Table of band gap, maximum zone-centre phonon frequency without LO shift and minimum optical phonon frequency for crystals of four elements

SIESTA was used with PBE to calculate band gap, maximum zone-centre phonon frequency without LO shift and minimum optical phonon frequency. The calculations cover 8 crystals of four elements. The table below gives the results.

| crystal | band gap (eV) | max. phonon at Γ, no LO shift (cm⁻¹) | min. optical phonon at Γ (cm⁻¹) |
|---|---|---|---|
| In3Cu2Au2Sn (Pmm2) | 0.000 | 169.45 | 32 |
| NiPdTeSe (P3m1) | 0.000 | 181.57 | 78 |
| BaCa2PbO (P4/mmm) | 0.000 | 280.04 | 44 |
| Zn3HgSeS3 (P3m1) | 0.151 | 325.09 | 20 |
| SrGaGeH (P3m1) | 0.300 | 1079.17 | 108 |
| Li5GaTeN2 (P4/mmm) | 0.471 | 770.35 | 45 |
| ZrGe2SnO6 (Fm-3m) | 1.462 | 841.23 | -260 |
| Na6LiCuS4 (C2/m) | 2.173 | 485.57 | 31 |

As a rule, the band gap is larger in crystals whose maximum zone-centre phonon frequency without LO shift is higher. The tendency does not hold for every pair. For SrGaGeH, the maximum zone-centre phonon frequency without LO shift is higher than for Na6LiCuS4 (1079.17 cm⁻¹ and 485.57 cm⁻¹), but the band gap is smaller (0.300 eV and 2.173 eV). Read negative phonon frequencies as imaginary frequencies. Their presence shows that the structure is not stable in the form calculated.